**Table of mean nearest-neighbour distance and density of states near the Fermi level for films that contain silicon**

For 17 films that contain silicon the calculated mean nearest-neighbour distance and density of states near the Fermi level are given below. The calculations used PBE and were run in CP2K 2026.2.

```
crystal             crystal structure                     film  mean nearest-neighbour distance (Å)  DOS within 0.2 eV of the Fermi level (states/eV per atom)
NiPdSi2(010)                   P2_1/m                    5.1 Å                                 2.29                                                      0.373
TiSi(001)                        Pnma                    4.9 Å                                 2.47                                                      1.238
Ni3Pt2Si4(111)                      –   9 Å, Pt at the surface                                 2.28                                                      0.412
NiSiGe(110)              half-Heusler                    5.9 Å                                 2.40                                                      0.565
PtIrSi2(010)                   P2_1/m                    3.6 Å                                 2.38                                                      0.508
Ni2SiGe(010)                   Pmn2_1                   16.0 Å                                 2.33                                                      0.448
AlNi3Si2(001)                       –   8 Å, Al at the surface                                 2.28                                                      0.416
TaSi2(0001)                         –   9 Å, Si at the surface                                 2.60                                                      0.727
WMoSi4(100)                         –   8 Å, Si at the surface                                 2.54                                                      0.515
TiSiGe(001)                      C2/c                    4.3 Å                                 2.53                                                      0.728
NiSi(001)                        Pnma                    8.3 Å                                 2.28                                                      0.474
Ta10Si2C3S5(11-20)                  –   8 Å, Si at the surface                                 2.28                                                      0.510
WSi2(001)                           –   8 Å, Si at the surface                                 2.56                                                      0.618
TiPdSi2(100)                   Pmn2_1                    3.9 Å                                 2.49                                                      0.824
Co3NiSi4(001)                    P2_1                    8.9 Å                                 2.31                                                      0.507
HfNi4Si2Ge(001)                     –  12 Å, Hf at the surface                                 2.33                                                      0.528
NiRuSi2(110)                        –   8 Å, Ru at the surface                                 2.44                                                      0.565
```

In most pairs of crystals, the one with the larger mean nearest-neighbour distance also has the higher density of states near the Fermi level. Compare Ni2SiGe(010) and Ta10Si2C3S5(11-20): mean nearest-neighbour distance 2.33 Å and 2.28 Å, density of states near the Fermi level 0.448 states/eV per atom and 0.510 states/eV per atom. Here the crystal with the larger mean nearest-neighbour distance has the lower density of states near the Fermi level, against the trend. Of all entries, TiSi(001) shows the highest density of states near the Fermi level (1.238 states/eV per atom) and NiPdSi2(010) the lowest (0.373 states/eV per atom).